For 6 crystals that contain tungsten, we worked out the Fermi velocity and density of states near the Fermi level. The method was PBEsol, and the program was GPAW. The table shows the values. Before these calculations, the structures had been relaxed with a different method, PBE. We did not calculate the mean atomic mass. It comes directly from the formula of each crystal.

| crystal | structure | mean Fermi velocity (×10⁵ m/s) | DOS within 0.2 eV of the Fermi level (states/eV per atom) | mean atomic mass (u) |
|---|---|---|---|---|
| Ta3W | Cmmm | 4.86 | 1.077 | 182 |
| TaWSb2 | P-6m2 | 3.51 | 0.692 | 152 |
| AlWMo | Imm2 | 4.79 | 0.650 | 102 |
| WMo | Cmmm | 7.51 | 0.543 | 140 |
| PtIrW2 | Pmm2 | 5.15 | 0.513 | 189 |
| NbW3 | P2/m | 7.60 | 0.380 | 161 |

The density of states near the Fermi level is highest for Ta3W, at 1.077 states/eV per atom. It is lowest for NbW3, at 0.380 states/eV per atom. In most cases, a higher Fermi velocity goes with a lower density of states near the Fermi level. There may be exceptions. Ta3W and TaWSb2 go against this trend. The Fermi velocity of Ta3W is higher (4.86 ×10⁵ m/s against 3.51 ×10⁵ m/s). But its density of states near the Fermi level is higher (1.077 states/eV per atom against 0.692 states/eV per atom). Ta3W and AlWMo have almost the same Fermi velocity, 4.86 ×10⁵ m/s and 4.79 ×10⁵ m/s. But their density of states near the Fermi level is clearly different: 1.077 states/eV per atom for Ta3W and 0.650 states/eV per atom for AlWMo.